The table below lists the basal-plane phonon-limited resistivity at 300 K and lattice parameter a of 10 crystals of space group P4/nmm that contain carbon, calculated with PBEsol in the unnamed code.

| crystal | basal-plane phonon-limited resistivity at 300 K (μΩ cm) | a (Å) |
|---|---|---|
| YNiBC | 15.49 | 3.544 |
| LuNiBC | 18.14 | 3.452 |
| ZrHfC2 | 16.71 | 3.279 |
| Zr2CN | 10.79 | 3.259 |
| ZrNbC2 | 38.36 | 3.225 |
| HfNbC2 | 40.29 | 3.204 |
| ZrTiC2 | 24.30 | 3.194 |
| TiNbC2 | 17.64 | 3.101 |
| TiTaC2 | 13.15 | 3.097 |
| Ti2CN | 12.73 | 3.001 |

Of the crystals in the table, YNiBC has the largest lattice parameter a (3.544 Å) and Ti2CN the smallest lattice parameter a (3.001 Å). For this set of crystals, the basal-plane phonon-limited resistivity at 300 K neither rises nor falls consistently with the lattice parameter a. The lattice parameter a does not change in one direction along the series TiNbC2 3.101 Å, ZrNbC2 3.225 Å, HfNbC2 3.204 Å, even though only one element is replaced down its group.